All values in this table were calculated with r2SCAN, using GPAW 26.7.0. It covers the surface energy and density of states near the Fermi level of 8 films with (110) faces that contain silver.

| crystal | crystal structure | film | surface energy (J/m²) | DOS within 0.2 eV of the Fermi level (states/eV per atom) |
|---|---|---|---|---|
| LiAg(110) | CsCl type | 11.1 Å | 0.674 | 0.29 |
| Al3Cu2Ag(110) | P2/m | 9.5 Å | 0.793 | 0.23 |
| CdAg(110) | CsCl type | 11.7 Å | 0.824 | 0.36 |
| Ag5Au4(110) | I4/mmm | 12.2 Å | 0.958 | 0.28 |
| YAg(110) | CsCl type | 7.6 Å | 1.094 | 0.87 |
| ScAg(110) | CsCl type | 14.4 Å | 1.265 | 0.91 |
| ZrAg(110) | P4/nmm | 4.9 Å | 1.540 | 1.00 |
| NiCu2Ag(110) | P4mm | 7.6 Å | 1.550 | 0.60 |

A higher density of states near the Fermi level mostly went together with a higher surface energy. Against the tendency, ScAg(110) shows a higher density of states near the Fermi level than NiCu2Ag(110) (0.91 states/eV per atom vs. 0.60 states/eV per atom), while its surface energy is lower (1.265 J/m² vs. 1.550 J/m²). The upper end of the density of states near the Fermi level range was 1.00 states/eV per atom, for ZrAg(110). The lower end was 0.23 states/eV per atom, for Al3Cu2Ag(110).